### Computed electron affinity and minimum direct gap for single layers

Calculated values of the electron affinity and minimum direct gap for 13 single layers are summarized below. The calculations used PBE+D3(BJ) as implemented in GPAW.

| crystal | electron affinity (eV) | minimum direct gap (eV) |
|---|---|---|
| HfSn3S8 | 5.776 | 1.31 |
| Hf4TiS10 | 5.559 | 0.65 |
| ZrHfSnSe6 | 5.296 | 0.88 |
| HfPtS4 | 5.172 | 1.09 |
| Hf3TiSe7S | 5.166 | 0.38 |
| MnS2 | 5.078 | 0.81 |
| BiSbBr6 | 4.193 | 2.68 |
| BiSb7Te12 | 4.147 | 0.89 |
| Sc2CdSe4 | 4.119 | 1.41 |
| ZnCdP2S6 | 3.955 | 2.54 |
| Hg2SiO4 | 3.823 | 2.90 |
| MgPb3I8 | 3.514 | 2.73 |
| MgAl2H8 | 3.116 | 4.87 |

A larger minimum direct gap is mostly accompanied by a smaller electron affinity in this set, though not in every case. Compared with Hf3TiSe7S, HfSn3S8 has a larger minimum direct gap (1.31 eV versus 0.38 eV) but an electron affinity that is larger (5.776 eV versus 5.166 eV), contrary to the general tendency. The same kind of deviation appears for HfPtS4 relative to MnS2, since HfPtS4 combines a larger minimum direct gap (1.09 eV, compared with 0.81 eV) with a larger electron affinity (5.172 eV, compared with 5.078 eV). With almost equal minimum direct gaps (0.88 eV for ZrHfSnSe6, 0.89 eV for BiSb7Te12), the two crystals still differ distinctly in electron affinity: 5.296 eV against 4.147 eV. A mean electron affinity of 5.394 eV is found for the 5 crystals that contain hafnium, compared with 3.993 eV for the rest.